Here we give the minimum direct gaps of 13 crystals that contain sulfur. The values come from WC calculations in Elk. Before these calculations, all structures had been relaxed with PBEsol. Unlike the other columns, the mean atomic mass follows directly from the formula.

```
crystal,structure,mean atomic mass (u),minimum direct gap (eV)
MgZnSeS,R3m,50,1.830
LaSc2S4I,P4/mmm,60,0.681
Cd2SeS,P-4m2,84,0.646
LaSc2S4Br,P4/mmm,55,0.675
Ge3TeSeS,Cm,76,0.292
MgZn3S4,P3m1,44,2.202
MgS,P6_3mc,28,3.305
LaSc2S4Cl,P4/mmm,49,0.675
Sr2SeS,P4/mmm,72,2.144
CdHgS2,P3m1,94,0.146
CaS,rock salt,36,2.999
ZnS,zinc blende,49,2.047
ZnS,P6_3mc,49,2.087
```

Of all crystals here, MgS has the largest minimum direct gap. Its value is 3.305 eV. The smallest minimum direct gap belongs to CdHgS2, with 0.146 eV. In most cases, a crystal with a larger minimum direct gap has a lower mean atomic mass. This is a tendency, not a law. Compare Sr2SeS and LaSc2S4Cl: minimum direct gap 2.144 eV and 0.675 eV, mean atomic mass 72 u and 49 u. Here the crystal with the larger minimum direct gap has the higher mean atomic mass, against the trend. The mean minimum direct gap is 2.446 eV for the 3 crystals that contain magnesium, and 1.239 eV for the rest.